Point defects in crystals that contain tungsten: calculated change in volume per atom and distance to the site's neighbours

Calculations with PBE+D3(BJ) in VASP 6.6.1 provided the change in volume per atom and distance to the site's neighbours of 9 point defects in crystals that contain tungsten, which are listed in the table below.

| crystal | crystal structure | defect | change in volume (%) | mean distance to neighbours (Å) |
|---|---|---|---|---|
| NbWSe3S | P3m1 | 8.33% Bi | 0.97 | 2.96 |
| WMoSeS3 | P3m1 | 8.33% Bi | 3.96 | 2.85 |
| W4Te3Se5 | P3m1 | 20% I | 3.50 | 2.84 |
| W4TeSe7 | P3m1 | I-doped, cell of 48 atoms | 0.80 | 2.77 |
| WMoTe2S2 | Pm | 25% Sb | 1.35 | 2.73 |
| W4TeS7 | P3m1 | Br-doped, cell of 36 atoms | 1.03 | 2.66 |
| WMo2Se3S3 | Cm | As-doped, cell of 27 atoms | −1.10 | 2.55 |
| W2Se3S | C2/m | 16.7% Cl | −0.79 | 2.54 |
| NbW2MoSe8 | Imm2 | 12.5% P | −2.23 | 2.42 |

In general, a larger distance to the site's neighbours goes with a larger change in volume per atom, although the trend is not strict. The comparison of NbWSe3S with 8.33% Bi with W4Te3Se5 with 20% I departs from the trend: the distance to the site's neighbours is 2.96 Å for NbWSe3S with 8.33% Bi and 2.84 Å for W4Te3Se5 with 20% I, but the change in volume per atom is 0.97 % and 3.50 %, so NbWSe3S with 8.33% Bi has the smaller value. The distance to the site's neighbours ranges from 2.42 Å for NbW2MoSe8 with 12.5% P to 2.96 Å for NbWSe3S with 8.33% Bi.